The following table gives Debye temperature, Poisson's ratio, elastic constant C13 and longitudinal speed of sound for 11 crystals that contain sodium. The values were obtained from SevenNet-0 calculations performed with SevenNet.

| crystal | structure | elastic Debye temperature (K) | Poisson's ratio | C13 (GPa) | longitudinal speed of sound (km/s) |
|---|---|---|---|---|---|
| NaInSe | P4/mmm | 137.9 | 0.24 | −3 | 2.3 |
| NaInS | P4/mmm | 179.5 | 0.28 | −3 | 3.0 |
| Na2Sn2O3 | R-3m | 239.3 | 0.27 | 5 | 3.4 |
| NaAlTe2 | P3m1 | 113.7 | 0.39 | 11 | 2.6 |
| CsNaBeF4 | P6_3 | 222.2 | 0.32 | 15 | 3.4 |
| NaInO | P4/mmm | 293.4 | 0.25 | 17 | 4.0 |
| Na2Hf3Cl8 | R-3m | 216.6 | 0.32 | 21 | 3.6 |
| NaNiCuS2 | P3m1 | 257.4 | 0.35 | 28 | 4.1 |
| BaNaNb2O6 | P4/mmm | 547.8 | 0.29 | 92 | 7.2 |
| BaNaTa2O6 | P4/mmm | 472.4 | 0.29 | 96 | 6.2 |
| NaLaZr2O6 | P4/mmm | 506.8 | 0.31 | 107 | 7.1 |

The table shows a tendency for elastic constant C13 and longitudinal speed of sound to increase together: where the elastic constant C13 is higher, the longitudinal speed of sound is mostly higher. The tendency does not hold for NaAlTe2 compared with NaInS. Although the elastic constant C13 of NaAlTe2 is higher, 11 GPa as opposed to −3 GPa, its longitudinal speed of sound of 2.6 km/s is lower than the 3.0 km/s of NaInS. Of the crystals listed, 5 contain oxygen. Their mean elastic constant C13 is 63 GPa, while that of the others is 12 GPa.